Crystals that contain oxygen: calculated band gap, mean nearest-neighbour distance and density

We report the band gap, mean nearest-neighbour distance and density of 12 crystals that contain oxygen, calculated at the PBE level with SIESTA. Unlike the other columns, the mean atomic mass follows from the composition.

```
crystal	structure	band gap (eV)	mean atomic mass (u)	mean nearest-neighbour distance (Å)	density (g/cm³)
ZrHfPb3O7	I4mm	1.997	84	2.201	8.921
InAuO	Cmme	0.000	109	2.169	8.426
PbZrO3	P4mm	2.239	69	2.159	7.700
La2LuYO6	Pm	4.024	64	2.306	7.030
Ba2ZrPbO6	Fm-3m	1.636	67	2.292	7.009
LaZnO2	P4/mmm	0.000	59	2.194	6.930
In3Ag5O4	C2/m	0.000	79	2.147	6.385
Cu2O	Pn-3m	0.414	48	1.867	5.930
LuNbSiGeO8	I-4m2	2.749	41	1.787	5.891
Ca2PbO4	Pbam	1.301	50	2.273	5.765
MgGa2SiO6	P-6m2	0.349	29	1.850	4.541
K6Br4O	R-3c	1.780	52	2.887	2.546
```

Among these crystals, ZrHfPb3O7 has the highest density (8.921 g/cm³) and K6Br4O the lowest (2.546 g/cm³). As a general tendency, the mean atomic mass is higher in crystals whose density is higher. An exception appears for La2LuYO6 and In3Ag5O4, where La2LuYO6 has the higher density (7.030 g/cm³ against 6.385 g/cm³) but a lower mean atomic mass (64 u against 79 u). What makes In3Ag5O4 less dense than La2LuYO6, even with heavier atoms, is the volume per atom, 20.541 Å³ compared with 15.063 Å³. On average, the density is 7.877 g/cm³ for the 3 crystals that contain zirconium and 5.938 g/cm³ for the others.